# Point defects in crystals that contain nitrogen, calculated maximum shift of a host atom and maximum gap near the Fermi level

Values of maximum shift of a host atom and maximum gap near the Fermi level are given for 14 point defects in crystals that contain nitrogen. All were obtained from PBEsol calculations performed with VASP.

| crystal | crystal structure | defect | max. shift of a host atom (Å) | max. gap near the Fermi level (eV) |
|---|---|---|---|---|
| Zn2SiGeN4 | Pc | Si-on-Ge antisite, cell of 32 atoms | 0.100 | 2.782 |
| AlGa2N3 | I-4m2 | Ga vacancy, cell of 29 atoms | 0.183 | 1.897 |
| Ge2SiN4 | Imma | Si vacancy, cell of 27 atoms | 0.675 | 1.847 |
| Si5GeN8 | Pm | Si interstitial, cell of 29 atoms | 0.270 | 1.747 |
| Zr3Sn3N8 | R-3m | Zr vacancy (6-fold site), cell of 27 atoms | 0.161 | 1.744 |
| ScGaN2 | R-3m | Ga-on-Sc antisite, cell of 28 atoms | 0.061 | 1.668 |
| Al3GaIn2N6 | Cm | Al interstitial, cell of 37 atoms | 1.289 | 1.232 |
| Sc2AlInN4 | Pmm2 | Al-on-In antisite, cell of 32 atoms | 0.141 | 1.196 |
| SrMg2N2 | P4mm | Li interstitial, cell of 31 atoms | 0.435 | 0.968 |
| YScAl2N4 | P2/m | Sc-on-Al antisite (site 2 of 2), cell of 32 atoms | 0.077 | 0.424 |
| ScAl2In3N6 | Cm | N interstitial, cell of 37 atoms | 0.501 | 0.319 |
| YSc5N6 | P2/m | N vacancy (site 3 of 4), cell of 23 atoms | 0.108 | 0.265 |
| Sc3GaN4 | Pmmm | Sc-on-Ga antisite, cell of 32 atoms | 0.044 | 0.261 |
| Al3AsPN | Imm2 | Al-on-P antisite, cell of 30 atoms | 0.309 | 0.227 |

The values show no systematic dependence of the maximum gap near the Fermi level on the maximum shift of a host atom. The maximum gap near the Fermi level is largest for the Si-on-Ge antisite in Zn2SiGeN4, at 2.782 eV, and smallest for the Al-on-P antisite in Al3AsPN, at 0.227 eV. The 3 crystals that contain germanium have a mean maximum gap near the Fermi level of 2.125 eV, the others a mean of 0.927 eV.